Crystals that contain gold and their computed density, minimum optical phonon frequency and maximum zone-centre phonon frequency without LO shift

The values of density, minimum optical phonon frequency and maximum zone-centre phonon frequency without LO shift below were calculated, not measured. They cover 8 crystals that contain gold and were obtained with PW91 in SIESTA 5.4.2. No calculation was needed for the mean atomic mass. The formula gives it.

| crystal | structure | mean atomic mass (u) | density (g/cm³) | min. optical phonon at Γ (cm⁻¹) | max. phonon at Γ, no LO shift (cm⁻¹) |
|---|---|---|---|---|---|
| InAuP2 | P-4m2 | 93 | 6.6 | 66.17 | 334.2 |
| Cs2AuPtH6 | Fm-3m | 66 | 6.7 | 19.40 | 1801.5 |
| Cu3AuSn4 | C2/m | 108 | 8.8 | 46.63 | 220.6 |
| Ni3AuSn4 | P2/m | 106 | 9.2 | 50.13 | 258.0 |
| Au4NF | P-43m | 137 | 11.8 | 20.23 | 624.0 |
| ScAu2 | I4/mmm | 146 | 13.2 | 102.89 | 216.3 |
| Au5Sb | R32 | 184 | 16.1 | 46.17 | 143.9 |
| Au5Bi | R32 | 199 | 16.8 | 25.31 | 138.8 |

- The highest maximum zone-centre phonon frequency without LO shift belongs to Cs2AuPtH6. The lowest belongs to Au5Bi.
- As a tendency, a higher mean atomic mass goes with a lower maximum zone-centre phonon frequency without LO shift.
- The tendency does not hold for Au4NF and Ni3AuSn4. Au4NF has a higher mean atomic mass (137 u vs. 106 u). Its maximum zone-centre phonon frequency without LO shift is nonetheless higher (624.0 cm⁻¹ vs. 258.0 cm⁻¹).

The volumes here come from PW91. They are usually slightly larger than measured, so the densities are slightly low.